# Minimum direct gap and mean nearest-neighbour distance of films with (001) faces that contain sulfur

The table holds minimum direct gap and mean nearest-neighbour distance for 11 films with (001) faces that contain sulfur. The values come from PBEsol calculations run in Quantum ESPRESSO.

```
crystal       crystal structure                     film  minimum direct gap (eV)  mean nearest-neighbour distance (Å)
Ti5S2O8(001)                  –   12 Å, S at the surface                     0.91                                 1.98
Ti3S2O4(001)                  –    7 Å, S at the surface                     1.06                                 2.01
ZrSO(001)                 P2_13                    8.5 Å                     2.22                                 2.16
SnSO(001)                 P2_13                    5.7 Å                     0.53                                 2.17
Cu2S(001)              P4_32_12                   13.0 Å                     1.02                                 2.23
CdS2(001)                  Pa-3                   12.6 Å                     1.42                                 2.27
ZrS2(001)                P2_1/c                    6.2 Å                     1.21                                 2.42
InS(001)                   Pnnm                    5.9 Å                     1.00                                 2.43
MgS(001)              rock salt                   15.5 Å                     3.03                                 2.56
SrMgS2(001)                   –  10 Å, Sr at the surface                     1.86                                 2.60
Pb3SeS2(001)               Immm                   12.7 Å                     0.90                                 2.79
```

Sorting by minimum direct gap gives no recognisable order in mean nearest-neighbour distance. Nearly equal minimum direct gap does not mean nearly equal mean nearest-neighbour distance. For Ti5S2O8(001) and Pb3SeS2(001) the minimum direct gap is 0.91 eV and 0.90 eV, the mean nearest-neighbour distance 1.98 Å and 2.79 Å.